The table covers 15 crystals of four elements. Its columns give the minimum optical phonon frequency and mean nearest-neighbour distance, as calculated with MACE-MPA-0 in MACE 0.3.16. The mean atomic mass was not computed in the calculations. It is derived from the formula.

```
crystal     structure  min. optical phonon at Γ (cm⁻¹)  mean nearest-neighbour distance (Å)  mean atomic mass (u)
MgPb4Se4S        I4mm                             -104                                 2.86                 120.1
HfTa2CN2        P-3m1                               70                                 2.20                  96.7
ScPb2BiO6       Fm-3m                             -182                                 2.26                  76.4
BaSn3Pb2O9     P4/mmm                             -104                                 2.24                  70.1
Al4AsPTe3       P-6m2                             -131                                 2.63                  66.3
BaCaHf2O6        Amm2                              -85                                 2.17                  63.0
PrInPdO4         I4mm                             -116                                 2.17                  60.9
Sr3Hf2SnO9      P-3m1                             -107                                 2.23                  58.8
TaNbAg2O6        C2/c                              -33                                 2.07                  58.6
Co2PtRuSi8       Pmmm                               54                                 2.35                  53.2
HfNbSn2O8       P-4m2                              -56                                 2.04                  53.1
CaPdSO           Pmmm                             -183                                 2.33                  48.6
SrZr2SnO6        Amm2                              -98                                 2.12                  48.5
NaLaTi2S6        Amm2                              -57                                 2.44                  45.0
Sc3Al2BN6        C2/m                             -643                                 1.84                  23.6
```

The minimum optical phonon frequency does not follow the mean nearest-neighbour distance in any clear way here.

In the table, a negative phonon frequency stands for an imaginary frequency. An imaginary frequency means that the structure is not stable in this form.